Calculations with PBEsol in VASP gave the gap between filled and empty levels and defect formation energy listed here for 12 silicon interstitials.

```
crystal	crystal structure	defect	gap between filled and empty levels (eV)	defect formation energy (eV)
V2SiS2N2	P-6m2	Si interstitial, cell of 29 atoms	0.000	7.20
ZnCdSi2O6	R3	Si interstitial, cell of 41 atoms	0.576	6.02
Si3N4	P31c	Si interstitial, cell of 29 atoms	0.746	5.45
Li2Si2O5	Ccc2	Si interstitial, cell of 37 atoms	2.326	4.70
SiGe	Cm	Si interstitial, cell of 37 atoms	0.000	3.25
HfSi3O8	C2	Si interstitial, cell of 25 atoms	2.168	3.11
Si	P6_3/mmc	Si interstitial, cell of 37 atoms	0.000	2.85
Si5C3	P-43m	Si interstitial, cell of 33 atoms	0.000	2.43
HfZn4SiO8	I-4	Si interstitial, cell of 29 atoms	1.486	2.21
SiSn	Cm	Si interstitial, cell of 25 atoms	0.025	2.10
Mg6SiGe2	Immm	Si interstitial, cell of 37 atoms	0.000	2.00
Si3GeO8	C2	Si interstitial, cell of 25 atoms	2.491	1.81
```

Across the table, the defect formation energy gave no clear indication of the gap between filled and empty levels. Taken as a group, the 5 crystals that contain oxygen averaged 1.809 eV in gap between filled and empty levels, the remaining ones 0.110 eV. All defects were treated as neutral, with energies referred to exchange of atoms with the pure elements.